Longitudinal speed of sound and density were calculated for 16 crystals that contain indium with PBEsol in the unnamed plane-wave code and are collected below.

```
crystal           structure  longitudinal speed of sound (km/s)  density (g/cm³)
In2CoCu             Heusler                               4.311            9.540
In2Ni3Ag              P-6m2                               4.618            8.713
In3Ag3Te5Se              Cm                               3.497            7.562
In4C3                  R-3m                               5.082            7.031
Zn2In2Se3S           P4/mmm                               4.335            6.315
AlGaInN3             P6_3mc                               7.021            5.668
GaIn6Sb7                R3m                               3.572            5.659
GaInSb2                P3m1                               3.696            5.632
Ga4In3As7               R3m                               4.406            5.442
Ga2InAs3             P6_3mc                               4.469            5.418
InCuSeS                  Cc                               4.358            5.379
InCuSeS                  Pm                               4.350            5.375
AlIn2Sb3               Imm2                               3.826            5.274
Sc3Al3Ga2In3BN12         P3                               7.208            4.987
GaInS2               Pmn2_1                               3.766            4.835
AlInP2                I-42d                               5.870            3.725
```

Density versus longitudinal speed of sound: no discernible pattern. The highest density belongs to In2CoCu (9.540 g/cm³) and the lowest to AlInP2 (3.725 g/cm³).

Pair In2CoCu/InCuSeS (Cc). Longitudinal speed of sound: 4.311 km/s/4.358 km/s, nearly equal. Density: 9.540 g/cm³/5.379 g/cm³, clearly apart. Averaged over the 4 crystals that contain aluminium, the density is 4.913 g/cm³. Over the rest it is 6.408 g/cm³.